Below are 16 crystals of four elements. We calculated their band gaps with LDA, using GPAW. The structures used here come from an earlier relaxation with HSE06, which is another method. No calculation is needed for the mean atomic mass. The formula gives it.

```
crystal     structure  mean atomic mass (u)  band gap (eV)
MgGa2SiAs4       Ama2                  61.4            0.0
AlAuHg2S4       I-42m                  94.2            0.0
Mg4ZnHgAs4       P3m1                  66.3            0.0
AlB2SbAs2        P3m1                  53.4            0.3
ZnSiSbAs           Pc                  72.5            0.4
ZnHgPbSe3        P3m1                 118.3            0.5
SrZnAsF        P4/nmm                  61.7            0.6
MgGa2SiAs4      I-42m                  61.4            0.6
RhIrSb2Se2       P2_1                 116.1            0.7
GaCd2AgS4       I-42m                  66.3            0.7
AlGaAg2O4       P-6m2                  47.1            1.0
SrNbNO2          P4mm                  45.3            1.6
Ba3ZrTi2O9      P-3m1                  49.5            2.1
Y2CuAgO4        P-3m1                  51.7            2.1
LaY2Al3O9          Cm                  36.1            2.3
Y2CdSiO6          R-3                  41.4            3.5
```

Compare the band gap and mean atomic mass columns. Mostly, where the band gap is larger, the mean atomic mass is lower. The trend is not strict. For RhIrSb2Se2 the band gap is 0.7 eV, for MgGa2SiAs4 (Ama2) it is 0.0 eV. So RhIrSb2Se2 has the larger band gap. But the mean atomic mass of RhIrSb2Se2 (116.1 u) is higher than that of MgGa2SiAs4 (Ama2) (61.4 u). Likewise, GaCd2AgS4 does not follow the trend when set against AlB2SbAs2. Its band gap is larger (0.7 eV versus 0.3 eV). But its mean atomic mass is higher (66.3 u versus 53.4 u). Expect the LDA band gaps to be somewhat smaller than measured values. Some of these crystals are known only on paper. These calculations do not tell us which ones can be made.